**Computed effective hole mass and effective electron mass for crystals that contain sulfur**

Using SCAN as implemented in VASP 6.6.1, we computed the effective hole mass and effective electron mass of 14 crystals that contain sulfur. The table below summarizes these values. All structures had previously been relaxed with PBE+D3(BJ), a different method from the one used for the properties. Unlike the other columns, the mean atomic mass comes from the formula rather than from the calculations.

| crystal | mean atomic mass (u) | hole mass (mₑ) | electron mass (mₑ) |
|---|---|---|---|
| Al2SeS (R3m) | 41.2 | 0.531 | 0.51 |
| MgAl2Se2S2 (R-3m) | 42.9 | 1.031 | 0.43 |
| MoS2 (P6_3/mmc) | 53.4 | 0.671 | 0.57 |
| Al4Te2SeS (P3m1) | 59.3 | 0.348 | 0.46 |
| Mo4Se3S5 (P3m1) | 65.1 | 0.911 | 0.76 |
| Sb2S3 (R-3m) | 67.9 | 0.244 | 0.19 |
| Nb2SeS3Br4 (Cm) | 68.1 | 1.808 | 1.30 |
| Mo2Se3S (P-6m2) | 76.8 | 1.067 | 0.66 |
| VReTeS3 (Pmn2_1) | 76.8 | 1.402 | 0.51 |
| Ga4Te2SeS (Pm) | 80.6 | 0.254 | 0.29 |
| Ga4Te2SeS (P3m1) | 80.6 | 0.222 | 0.11 |
| In2SeS (R3m) | 85.2 | 0.218 | 0.12 |
| In4Se3S (P3m1) | 91.0 | 0.192 | 0.11 |
| Bi3SbS6 (R3m) | 94.1 | 0.318 | 0.22 |

The effective hole mass ranges from 0.192 mₑ for In4Se3S up to 1.808 mₑ for Nb2SeS3Br4. There is a broad tendency for the effective electron mass to be larger in crystals whose effective hole mass is larger. The trend does not hold for VReTeS3 and Mo4Se3S5. Although the effective hole mass of VReTeS3, 1.402 mₑ, is larger than that of Mo4Se3S5, 0.911 mₑ, its effective electron mass is smaller, at 0.51 mₑ against 0.76 mₑ.